### Maximum zone-centre phonon frequency without LO shift, formation energy, longitudinal speed of sound and bulk modulus for a set of crystals that contain mercury

The following table contains calculated values of the maximum zone-centre phonon frequency without LO shift, formation energy, longitudinal speed of sound and bulk modulus for 8 crystals that contain mercury. The calculations were carried out in UPET with PET-OMat-S.

```
crystal       structure  max. phonon at Γ, no LO shift (cm⁻¹)  formation energy (eV/atom)  longitudinal speed of sound (km/s)  bulk modulus (GPa)
Mn2HgSn            Pmmm                                 187.7                       0.260                               2.953                52.2
CuAg2HgAs2S6         P1                                 339.6                      -0.112                               3.178                32.3
CdHg5Te6             Pm                                 134.7                      -0.208                               2.798                34.1
HgPd2Se3          P-3m1                                 234.5                      -0.315                               2.816                44.2
Cd4HgTe5            I-4                                 140.1                      -0.399                               2.944                33.8
Zn3Hg2Se3S2         R3m                                 295.4                      -0.476                               3.686                52.5
Zn4HgS5             R3m                                 326.9                      -0.657                               4.619                64.2
Mg5HgS6            P3m1                                 381.4                      -1.205                               5.099                53.6
```

Zn4HgS5 is found to have the highest bulk modulus in the table (64.2 GPa), while CuAg2HgAs2S6 has the lowest (32.3 GPa). A higher longitudinal speed of sound tends to go with a higher bulk modulus in this table. CuAg2HgAs2S6 and HgPd2Se3 run against this tendency. Although CuAg2HgAs2S6 has the higher longitudinal speed of sound (3.178 km/s, compared with 2.816 km/s for HgPd2Se3), its bulk modulus of 32.3 GPa is lower than the 44.2 GPa of HgPd2Se3.